Results for crystals that contain oxygen: Poisson's ratio, Young's modulus and band gap

For 10 crystals that contain oxygen, the table gives the Poisson's ratio, Young's modulus and band gap as we calculate them with PBEsol, using the unnamed plane-wave code. Band gaps calculated with PBEsol usually come out smaller than measured band gaps.

| crystal | structure | Poisson's ratio | Young's modulus (GPa) | band gap (eV) |
|---|---|---|---|---|
| LiTaO3 | cubic perovskite | 0.2783 | 277.6 | 2.3 |
| ScAlIn2O6 | C2/m | 0.2867 | 229.2 | 1.6 |
| La2ScAlO6 | C2/m | 0.2916 | 223.5 | 4.0 |
| CeO2 | fluorite | 0.3170 | 211.3 | 2.0 |
| MgZn2O3 | P3m1 | 0.3584 | 115.2 | 1.2 |
| Li3Al2GaO6 | Cm | 0.2880 | 111.9 | 1.5 |
| Mg2ZnCdO4 | P3m1 | 0.3773 | 87.0 | 0.8 |
| Zn2CdO3 | Cmc2_1 | 0.3915 | 85.2 | 0.2 |
| In2Ag2S3O | Pm | 0.3017 | 60.4 | 0.6 |
| ZnCd5O6 | P31m | 0.4182 | 54.1 | 0.0 |

We see Young's modulus and band gap move together in most rows: a crystal with a higher Young's modulus usually has a larger band gap. LiTaO3 and La2ScAlO6 go against this tendency. The Young's modulus of LiTaO3 is higher (277.6 GPa against 223.5 GPa), yet its band gap is smaller (2.3 eV against 4.0 eV). The Young's modulus ranges from 54.1 GPa for ZnCd5O6 to 277.6 GPa for LiTaO3.